**Ionisation energy and minimum direct gap of single layers**

Values of ionisation energy and minimum direct gap for 10 single layers follow. They were calculated with r2SCAN+D3(BJ) in VASP 6.6.1. Before these calculations, each structure was relaxed with PBE+D3(BJ).

| crystal | ionisation energy (eV) | minimum direct gap (eV) |
|---|---|---|
| ZnCdCl4 | 8.23 | 4.8 |
| MgZnH4O4 | 4.13 | 3.2 |
| PbO | 4.94 | 2.8 |
| SnPb3I8 | 6.19 | 2.7 |
| AlB3P2N2 | 5.47 | 2.6 |
| Bi2S2O | 5.13 | 1.2 |
| Sb4Te4SeS | 5.02 | 1.1 |
| Sb2Se3 | 5.34 | 1.1 |
| AsP | 4.75 | 0.9 |
| CdGeI6 | 6.35 | 0.6 |

The minimum direct gap does not follow the ionisation energy in any clear way here. Although PbO and Sb4Te4SeS have almost equal ionisation energy (4.94 eV, 5.02 eV), the minimum direct gap is 2.8 eV for PbO and 1.1 eV for Sb4Te4SeS. The largest minimum direct gap belongs to ZnCdCl4, at 4.8 eV. The smallest minimum direct gap belongs to CdGeI6, at 0.6 eV.